For 9 point defects in crystals that contain boron we have calculated the outward shift of the neighbours, defect formation energy and maximum shift of a host atom with MACE-MPA-0+D3(BJ), using MACE, and the results are collected in the following table.

| crystal | crystal structure | defect | mean outward shift of neighbours (Å) | defect formation energy (eV) | max. shift of a host atom (Å) |
|---|---|---|---|---|---|
| Na3BN2 | P2_1/c | B vacancy, cell of 23 atoms | -0.67 | 4.5 | 1.19 |
| BAs | wurtzite | B-on-As antisite, cell of 36 atoms | -0.19 | 1.9 | 0.19 |
| BAsO4 | I-4 | B vacancy, cell of 29 atoms | -0.10 | 10.4 | 0.60 |
| BN | – | N vacancy, sheet, cell of 31 atoms | -0.08 | 6.2 | 0.08 |
| B6As | R-3m | As-on-B antisite (next to 6 B), cell of 56 atoms | 0.16 | 1.9 | 0.24 |
| AlBN2 | Cm | B vacancy (site 2 of 3), cell of 35 atoms | 0.18 | 5.2 | 0.27 |
| AlB2P3 | Cmc2_1 | P-on-B antisite, cell of 72 atoms | 0.19 | 1.1 | 0.21 |
| Al3BN4 | P-42m | Al-on-B antisite, +2.4% biaxial strain in the (001) plane, cell of 32 atoms | 0.23 | -2.0 | 0.23 |
| Al3BAs4 | R3m | As-on-B antisite, cell of 32 atoms | 0.27 | -0.9 | 0.31 |

- A larger outward shift of the neighbours mostly goes together with a lower defect formation energy in this table, although some crystals depart from this.
- Exceptions exist, and the B vacancy in AlBN2 and the B-on-As antisite in BAs provide one. Although the B vacancy in AlBN2 has the larger outward shift of the neighbours of the two, 0.18 Å against -0.19 Å, its defect formation energy of 5.2 eV is higher than that of the B-on-As antisite in BAs, 1.9 eV.
- The largest outward shift of the neighbours in the table belongs to the As-on-B antisite in Al3BAs4 (0.27 Å), the smallest to the B vacancy in Na3BN2 (-0.67 Å).

Each defect is taken as neutral, and its energy is given for exchange of atoms with the pure elements.